## Computed formation energy and net spin moment per atom for crystals that contain vanadium

We calculate formation energy and net spin moment per atom for 13 crystals that contain vanadium with PBE, running SIESTA, and list the results below. The mean atomic mass is not a calculated result. It follows directly from the formula.

| crystal | structure | formation energy (eV/atom) | net moment per atom (μB) | mean atomic mass (u) |
|---|---|---|---|---|
| Ta3VSe10 | Pmm2 | -0.326 | 0.07 | 98.8 |
| Mg2VBiN4 | I-4m2 | -0.337 | 0.11 | 45.6 |
| VPt3 | I4/mmm | -0.466 | 0.18 | 159.0 |
| Nb4VN5 | C2/m | -1.204 | 0.08 | 49.3 |
| ZrV2N3 | C2/m | -1.406 | 0.00 | 39.2 |
| VZnSO2 | P4/mmm | -1.430 | 0.14 | 36.1 |
| VSn11O24 | Pmm2 | -1.478 | 0.01 | 48.4 |
| VMn3O8 | C2/m | -1.951 | 0.30 | 28.6 |
| Li5V4O8 | F-43m | -2.165 | 0.53 | 21.6 |
| VO2 | I4/m | -2.472 | 0.33 | 27.6 |
| NbVO4 | Pc | -2.569 | 0.33 | 34.6 |
| Ti2NbVO8 | Cmm2 | -2.805 | 0.17 | 30.6 |
| HfTiV2O8 | Pm | -2.805 | 0.17 | 38.0 |

- We see a general tendency for a higher mean atomic mass to go with a smaller net spin moment per atom.
- Not every pair follows the pattern. For VPt3 and ZrV2N3, the mean atomic masses are 159.0 u and 39.2 u, so VPt3 has the higher mean atomic mass, yet the net spin moments per atom are 0.18 μB and 0.00 μB, and the net spin moment per atom of VPt3 is the larger one.
- The net spin moment per atom is largest for Li5V4O8 (0.53 μB) and smallest for ZrV2N3 (0.00 μB).
- Among these crystals, 3 contain nitrogen. Their net spin moment per atom averages 0.06 μB, while the rest average 0.22 μB.